Below are PBEsol values of mean nearest-neighbour distance and density of states near the Fermi level for 17 crystals that contain titanium, obtained with Quantum ESPRESSO.

| crystal | mean nearest-neighbour distance (Å) | DOS within 0.2 eV of the Fermi level (states/eV per atom) |
|---|---|---|
| Ti3Sn (Pmmn) | 2.8131 | 1.079 |
| ZrTiTa2Si4 (Pmmm) | 2.5911 | 0.491 |
| TiTaIr4 (F-43m) | 2.6913 | 1.292 |
| Ti4Au3Ir (P4/mmm) | 2.7201 | 1.407 |
| Ti2ZnNi (P4/mmm) | 2.6053 | 1.218 |
| TiSiSnC (Pmn2_1) | 2.1767 | 0.583 |
| TiTaMoP3 (P3m1) | 2.4634 | 0.382 |
| TiNbWN3 (P3m1) | 2.1221 | 0.417 |
| TiBiO3 (cubic perovskite) | 2.1215 | 0.450 |
| TiAlCu2 (P4mm) | 2.5238 | 0.617 |
| Ti3Al (Pmmn) | 2.7710 | 0.939 |
| TiCo6Mo (P4/mmm) | 2.4831 | 0.876 |
| HfTi3Al2C2 (P3m1) | 2.3105 | 0.338 |
| La2TiGaO6 (P4/mmm) | 2.0968 | 0.341 |
| Ti2Mo2C3 (R3m) | 2.1093 | 0.538 |
| Zr3Ti2N5 (I4/mmm) | 2.1733 | 0.392 |
| HfTi2C2N (P-3m1) | 2.1654 | 0.239 |

Mean nearest-neighbour distance and density of states near the Fermi level tend to increase together across the table. Compared with Ti2Mo2C3, HfTi3Al2C2 has a larger mean nearest-neighbour distance, 2.3105 Å against 2.1093 Å, but a lower density of states near the Fermi level, 0.338 states/eV per atom against 0.538 states/eV per atom. For TiTaMoP3 and TiCo6Mo, the mean nearest-neighbour distances are close (2.4634 Å, 2.4831 Å), the densities of states near the Fermi level distinctly apart (0.382 states/eV per atom, 0.876 states/eV per atom). The mean nearest-neighbour distance is largest for Ti3Sn, at 2.8131 Å, and smallest for La2TiGaO6, at 2.0968 Å.